### Calculated mean nearest-neighbour distance and surface energy for films with (11-20) faces that contain iodine

The table lists the mean nearest-neighbour distance and surface energy of 7 films with (11-20) faces that contain iodine, calculated with PET-MAD-S 1.6 in UPET 0.3.1.

| crystal | crystal structure | film | mean nearest-neighbour distance (Å) | surface energy (J/m²) |
|---|---|---|---|---|
| BaSrI2F2(11-20) | R-3m | 4.3 Å | 2.83 | 0.2 |
| Na3I2Cl(11-20) | P-3m1 | 4.4 Å | 2.83 | 0.2 |
| Ca2PI(11-20) | R-3m | 17.2 Å | 2.93 | 0.8 |
| Li4IN(11-20) | R-3m | 3.9 Å | 2.07 | 0.2 |
| Hg2AsI(11-20) | R3m | 6.8 Å | 2.59 | 0.1 |
| LiNiIO6(11-20) | P312 | 5.0 Å | 1.82 | 1.4 |
| KSr2AsI2(11-20) | P-6m2 | 4.5 Å | 3.16 | 0.3 |

The largest mean nearest-neighbour distance is found for KSr2AsI2(11-20) and the smallest for LiNiIO6(11-20), with 3.16 Å and 1.82 Å. The surface energy and the mean nearest-neighbour distance vary here without a clear connection.